The table below lists mean nearest-neighbour distance and surface energy for 12 films with (001) faces, all calculated at the CHGNet 0.3.0+D3(BJ) level with the chgnet package.

| crystal | crystal structure | film | mean nearest-neighbour distance (Å) | surface energy (J/m²) |
|---|---|---|---|---|
| HfTiO4(001) | C2/m | 12.9 Å | 1.902 | 0.68 |
| NaBF4(001) | Cmcm | 3.4 Å | 1.572 | 0.25 |
| ScInO3(001) | C2/m | 13.1 Å | 2.089 | 0.79 |
| BaTiAg2Se4(001) | I222 | 4.2 Å | 2.556 | 0.43 |
| Si2GeN4(001) | P2_1/m | 13.6 Å | 1.747 | 1.98 |
| GeSnO4(001) | P-42_1m | 12.2 Å | 1.929 | 1.85 |
| CdS2(001) | Pa-3 | 6.3 Å | 2.285 | 0.36 |
| RhSi(001) | P2_13 | 4.7 Å | 2.440 | 1.29 |
| NaZnF3(001) | Pnma | 8.1 Å | 2.068 | 0.63 |
| CdSe2O5(001) | C2/c | 7.8 Å | 1.781 | 0.31 |
| SiGeO4(001) | P-42_1m | 11.2 Å | 1.800 | 2.14 |
| TaAlO4(001) | P2/c | 9.8 Å | 1.867 | 1.45 |

Here, mean nearest-neighbour distance seems unrelated to surface energy. At 2.556 Å, the mean nearest-neighbour distance of BaTiAg2Se4(001) is the largest in the set, while NaBF4(001) comes lowest with 1.572 Å.